Listed below are 12 point defects in crystals that contain cobalt together with their change in volume per atom and distance to the site's neighbours. These values were obtained from calculations with PET-OMat-S performed in UPET.

| crystal | crystal structure | defect | change in volume (%) | mean distance to neighbours (Å) |
|---|---|---|---|---|
| V2CoNiSi2 | P-4m2 | Cr-doped, cell of 24 atoms | -0.15 | 2.573 |
| Co2NiCu2 | P3m1 | 8.33% Li | -0.03 | 2.541 |
| Co2Ge | Pnma | 25% As | 0.27 | 2.469 |
| CoNiPt | P3m1 | 11.1% Cu | 0.29 | 2.628 |
| CoRh | WC type | Fe-doped, cell of 36 atoms | 0.34 | 2.635 |
| CoNi3Si4 | R3 | 6.25% Al | 0.35 | 2.595 |
| Zr3Co2Ni2Si5 | Pmm2 | 25% Mn | 0.47 | 2.559 |
| CoNi2PtSi4 | Pm | 6.25% Ga | 0.71 | 2.537 |
| AlCo | CsCl type | Ru-doped, cell of 32 atoms | 1.00 | 2.508 |
| MnFe2Co2Ni7 | Pmmm | 14.3% Cu | 1.08 | 2.542 |
| CoNiPdPt | Pmmm | 25% Al | 1.14 | 2.688 |
| AlCo2Si2 | P-3m1 | Ir-doped, cell of 45 atoms | 1.33 | 2.562 |

The change in volume per atom was largest for Ir-doped AlCo2Si2, at 1.33 %, and smallest for Cr-doped V2CoNiSi2, at -0.15 %. The values in the table gave no indication that the distance to the site's neighbours depended on the change in volume per atom in a systematic way.